For this screening we calculated the volume per atom and density of 16 crystals of space group Fm-3m that contain hydrogen using PBE as implemented in the unnamed plane-wave code, and the results are collected in the table. Unlike the other columns, the mean atomic mass is taken straight from the formula.

| crystal | volume per atom (Å³) | density (g/cm³) | mean atomic mass (u) |
|---|---|---|---|
| Rh8H | 12.77 | 11.9 | 92 |
| YbH3 | 8.20 | 8.9 | 44 |
| HgH3 | 10.41 | 8.1 | 51 |
| Zn8H | 14.06 | 6.9 | 58 |
| Sn3H | 23.29 | 6.4 | 89 |
| Ga3H | 15.35 | 5.7 | 53 |
| LaH3 | 10.79 | 5.5 | 35 |
| TiIn2H6 | 10.30 | 5.1 | 32 |
| SnH2 | 15.42 | 4.3 | 40 |
| Ba8H | 54.52 | 3.7 | 122 |
| MnH4 | 6.58 | 3.0 | 12 |
| BaRhH6 | 17.34 | 2.9 | 31 |
| TiH6 | 5.51 | 2.3 | 8 |
| ZnBH6 | 7.71 | 2.2 | 10 |
| CaH8 | 9.87 | 0.9 | 5 |
| Na3H8 | 17.31 | 0.7 | 7 |

The highest density belongs to Rh8H and the lowest density to Na3H8, with 11.9 g/cm³ and 0.7 g/cm³ respectively. As a rule, though not without exceptions, a crystal with a higher density in this table also has a higher mean atomic mass. Not every crystal fits, though. YbH3 has a density of 8.9 g/cm³ against 3.7 g/cm³ for Ba8H, but its mean atomic mass, at 44 u, is lower than the 122 u of Ba8H. Ba8H is the less dense of the two even though its atoms are heavier. The reason is that they take up more room, with a volume per atom of 54.52 Å³ against 8.20 Å³ for YbH3.